# Computed volume per atom and bulk modulus across crystals of space group Pm

Below are 18 crystals of space group Pm with their volume per atom and bulk modulus, as calculated in MACE with MACE-MPA-0.

| crystal | volume per atom (Å³) | bulk modulus (GPa) |
|---|---|---|
| FeCo2Ni5 | 11.07 | 201 |
| TaSi8SnC10 | 11.47 | 189 |
| TaSi5C6 | 11.23 | 193 |
| Mn2Rh2SbAs3 | 16.44 | 66 |
| Cd3Ni2AgPtSn3 | 20.00 | 76 |
| HfTa2NbV2C4 | 12.29 | 251 |
| NiIrSi2 | 13.41 | 178 |
| TaCo3Ir3Mo | 13.47 | 285 |
| ZrHfSiGe | 17.93 | 141 |
| TiCdH2O4 | 9.99 | 93 |
| Al2Ni2Cu3Pt3 | 13.50 | 163 |
| Mn2In3Rh2Sb | 18.45 | 85 |
| Fe2PtRhB4 | 9.32 | 227 |
| Zn2Cd2Se3S | 25.94 | 49 |
| CoPt3Ge4 | 15.90 | 150 |
| CoIr3Si4 | 13.79 | 188 |
| Ga3In3Sb2As4 | 28.79 | 48 |
| Zr3TiAl3Ga | 18.42 | 108 |

On the whole, the bulk modulus and the volume per atom move in opposite directions: a higher bulk modulus tends to come with a smaller volume per atom. TaCo3Ir3Mo and TiCdH2O4 do not follow this. The bulk modulus of TaCo3Ir3Mo is higher (285 GPa versus 93 GPa), but its volume per atom of 13.47 Å³ is larger than the 9.99 Å³ of TiCdH2O4. TaCo3Ir3Mo comes out with the highest bulk modulus, at 285 GPa, while Ga3In3Sb2As4 has the lowest bulk modulus, at 48 GPa.